# Surface energy, ionisation energy, band gap and electron affinity of films that contain arsenic, calculated

Calculated values of surface energy, ionisation energy, band gap and electron affinity follow for 9 films that contain arsenic. Method: r2SCAN. Program: VASP 6.6.1.

| crystal | crystal structure | film | surface energy (J/m²) | ionisation energy (eV) | band gap (eV) | electron affinity (eV) |
|---|---|---|---|---|---|---|
| Al2AsP(100) | Pmn2_1 | 5.9 Å | 0.9 | 5.9 | 1.52 | 4.355 |
| Ga2InAs2P(100) | Imm2 | 8.1 Å | 0.7 | 5.3 | 1.46 | 3.893 |
| Al4SbAs3(010) | Cm | 8.2 Å | 0.7 | 5.5 | 1.36 | 4.130 |
| Ga6As5P(010) | Cm | 17.9 Å | 0.7 | 5.2 | 1.18 | 4.004 |
| In3SbAsP(010) | Imm2 | 8.9 Å | 0.5 | 4.9 | 0.91 | 3.999 |
| Ga4BSb2As3(11-20) | R3m | 8.0 Å | 0.6 | 4.9 | 0.75 | 4.186 |
| BeSiAs2(110) | I-42d | 11.3 Å | 1.0 | 5.4 | 0.69 | 4.749 |
| GaB2As3(100) | Imm2 | 7.2 Å | 0.9 | 5.3 | 0.69 | 4.559 |
| AlGaSbAs(11-20) | R3m | 6.3 Å | 0.7 | 5.2 | 0.36 | 4.816 |

The 3 crystals that contain aluminium have a mean ionisation energy of 5.5 eV. The others average 5.2 eV. The trend is positive. Crystals whose surface energy is higher usually show a higher ionisation energy. The trend fails for GaB2As3(100) and Al4SbAs3(010). Of the two, GaB2As3(100) has the higher surface energy, at 0.9 J/m² against 0.7 J/m². Yet its ionisation energy of 5.3 eV is lower than the 5.5 eV of Al4SbAs3(010).